### Calculated band gap, volume per atom and effective hole mass of crystals of space group Pmn2_1 that contain oxygen

What follows is a set of 9 crystals of space group Pmn2_1 that contain oxygen, with the band gap, volume per atom and effective hole mass of each worked out by calculation with PBE in Quantum ESPRESSO.

| crystal | band gap (eV) | volume per atom (Å³) | hole mass (mₑ) |
|---|---|---|---|
| Ca2SeSO6 | 4.2 | 14.6 | 2.9 |
| Sc2HfPbO6 | 3.2 | 12.7 | 1.9 |
| TaNbO5 | 2.2 | 14.2 | 2.3 |
| NbVO5 | 1.8 | 13.6 | 2.4 |
| ZrGeO4 | 1.8 | 11.4 | 1.9 |
| InHO2 | 1.8 | 10.4 | 1.0 |
| SnSiO4 | 1.8 | 10.2 | 1.6 |
| TiSiO4 | 1.7 | 9.4 | 1.8 |
| Li3BiO4 | 1.4 | 12.4 | 1.1 |

On the whole, crystals with a larger band gap also have a larger volume per atom, though the rule is not strict. The trend is not without exceptions. The band gap of SnSiO4 is larger than that of Li3BiO4, 1.8 eV compared with 1.4 eV, but the volume per atom of SnSiO4 is smaller: 10.2 Å³ against 12.4 Å³. No crystal in the table has a band gap above that of Ca2SeSO6, which comes to 4.2 eV, and none falls below that of Li3BiO4, at 1.4 eV.